**Table of lattice parameter a and density for crystals of the CsCl type**

With PBE+D3(BJ) in VASP, we calculate the lattice parameter a and density of 12 crystals of the CsCl type and list them below. The formula fixes the mean atomic mass, so no calculation enters it.

```
crystal  mean atomic mass (u)  a (Å)  density (g/cm³)
HfPt                    186.8  3.296             17.3
HfPd                    142.5  3.287             13.3
RbAu                    141.2  4.069              7.0
TaRu                    141.0  3.146             15.0
CuPd                     85.0  2.969             10.8
TiRu                     74.5  3.046              8.8
TiSe                     63.4  3.152              6.7
TiNi                     53.3  2.969              6.8
VMn                      52.9  2.843              7.7
GaF                      44.4  3.213              4.4
AlFe                     41.4  2.844              6.0
NiO                      37.3  2.570              7.3
```

Where the density is higher, the mean atomic mass tends to be higher too. The tendency fails for TiRu against RbAu: the density of TiRu is higher (8.8 g/cm³ versus 7.0 g/cm³), and still its mean atomic mass is lower (74.5 u versus 141.2 u).

Density divides the mean atomic mass by the volume per atom. For RbAu the volume is 33.69 Å³, for TiRu it is 14.13 Å³. This larger volume is why RbAu is the less dense of the two, even with its heavier atoms. We find the highest density for HfPt, at 17.3 g/cm³, and the lowest density for GaF, at 4.4 g/cm³.